For this exercise I calculated the shear modulus and elastic constant C11 of 8 crystals of four elements with SevenNet-0, running SevenNet, and collected the results in the table below. The formula alone fixes the mean atomic mass, so this column does not depend on the calculations.

| crystal | structure | mean atomic mass (u) | shear modulus (GPa) | C11 (GPa) |
|---|---|---|---|---|
| AlGaSbAs | P3m1 | 73.3 | 21.20 | 75.8 |
| SrZrNi2Sb2 | R3m | 90.0 | 25.03 | 111.8 |
| EuFe2AsP | I4mm | 73.9 | 28.39 | 150.7 |
| CoNiMoSi6 | P3m1 | 42.5 | 25.73 | 192.8 |
| Sr2TiMnO6 | Fm-3m | 37.4 | 81.54 | 232.3 |
| BaSrGe2O6 | P4/mmm | 46.6 | 99.12 | 246.5 |
| TiAlCoRu | F-43m | 58.7 | 60.81 | 270.5 |
| Al4Ni2IrRu | R-3m | 64.8 | 40.92 | 272.5 |

- Crystals with a higher elastic constant C11 mostly have a higher shear modulus as well.
- Among the exceptions I count Al4Ni2IrRu and Sr2TiMnO6. Here the crystal with the higher elastic constant C11, Al4Ni2IrRu (272.5 GPa against 232.3 GPa), has the lower shear modulus (40.92 GPa against 81.54 GPa).
- The shear modulus ranges from 21.20 GPa for AlGaSbAs up to 99.12 GPa for BaSrGe2O6.